For 12 crystals that contain iron, the mean nearest-neighbour distance and Poisson's ratio shown below come from calculations with r2SCAN, run in VASP 6.6.1.

```
crystal                   mean nearest-neighbour distance (Å)  Poisson's ratio
NbFeSb (half-Heusler)                                  2.5648            0.288
FeCo2Pb (Heusler)                                      2.6324            0.339
FeNi (P4/mmm)                                          2.5071            0.320
VFeSb (half-Heusler)                                   2.4918            0.326
Fe3As (Pm-3n)                                          2.3799            0.296
FePd3 (Cu3Au type)                                     2.7314            0.326
FePt3 (Cu3Au type)                                     2.7512            0.340
TaAlFe2 (Heusler)                                      2.5402            0.225
FeCo2Ge (Heusler)                                      2.4699            0.291
KFeF3 (cubic perovskite)                               2.2137            0.306
AlFe3 (Cu3Au type)                                     2.5741            0.383
CaMgFeH6 (F-43m)                                       1.7495            0.220
```

AlFe3 tops the list for Poisson's ratio with 0.383, while CaMgFeH6 comes last with 0.220. As a rule, Poisson's ratio and mean nearest-neighbour distance rise together in this table. The tendency has exceptions, among them KFeF3 and TaAlFe2. Although the Poisson's ratio of KFeF3 is higher, at 0.306 against 0.225, its mean nearest-neighbour distance is smaller: 2.2137 Å against 2.5402 Å.